This brief covers 15 crystals that contain aluminium. The formation energy and mean nearest-neighbour distance in the table come from my r2SCAN calculations in GPAW 26.7.0.

<table>
<tr><th>crystal</th><th>formation energy (eV/atom)</th><th>mean nearest-neighbour distance (Å)</th></tr>
<tr><td>LiAlSe2 (R3m)</td><td>−1.127</td><td>2.362</td></tr>
<tr><td>AlIr (CsCl type)</td><td>−1.020</td><td>2.597</td></tr>
<tr><td>AlGaS3 (C2/m)</td><td>−1.014</td><td>2.302</td></tr>
<tr><td>Al2PN (R3m)</td><td>−0.796</td><td>2.029</td></tr>
<tr><td>LiAl2AgTe4 (I-4)</td><td>−0.649</td><td>2.668</td></tr>
<tr><td>AlNi (P2_13)</td><td>−0.642</td><td>2.392</td></tr>
<tr><td>Al2Ga6As7P (Cm)</td><td>−0.504</td><td>2.436</td></tr>
<tr><td>Al3InSbP3 (Pmm2)</td><td>−0.498</td><td>2.450</td></tr>
<tr><td>AlAs (rock salt)</td><td>−0.267</td><td>2.634</td></tr>
<tr><td>Al3GaSb4 (Pm)</td><td>−0.259</td><td>2.662</td></tr>
<tr><td>NaAlGe (P4/nmm)</td><td>−0.254</td><td>2.782</td></tr>
<tr><td>Al3Cu3Ag2 (C2/m)</td><td>−0.049</td><td>2.555</td></tr>
<tr><td>AlW (Cmmm)</td><td>−0.014</td><td>2.691</td></tr>
<tr><td>MgAl2 (Cmmm)</td><td>0.014</td><td>2.898</td></tr>
<tr><td>AlAg (CsCl type)</td><td>0.083</td><td>2.772</td></tr>
</table>

On the whole, the mean nearest-neighbour distance follows the formation energy: a higher formation energy mostly comes with a larger mean nearest-neighbour distance. AlNi and AlIr do not fit the tendency. With −0.642 eV/atom against −1.020 eV/atom, AlNi has the higher formation energy, while its mean nearest-neighbour distance of 2.392 Å is smaller than the 2.597 Å of AlIr.

A second exception: Al3Cu3Ag2 has the higher formation energy (−0.049 eV/atom against −0.649 eV/atom for LiAl2AgTe4), yet its mean nearest-neighbour distance is smaller (2.555 Å against 2.668 Å). I find the largest mean nearest-neighbour distance for MgAl2 (2.898 Å) and the smallest for Al2PN (2.029 Å).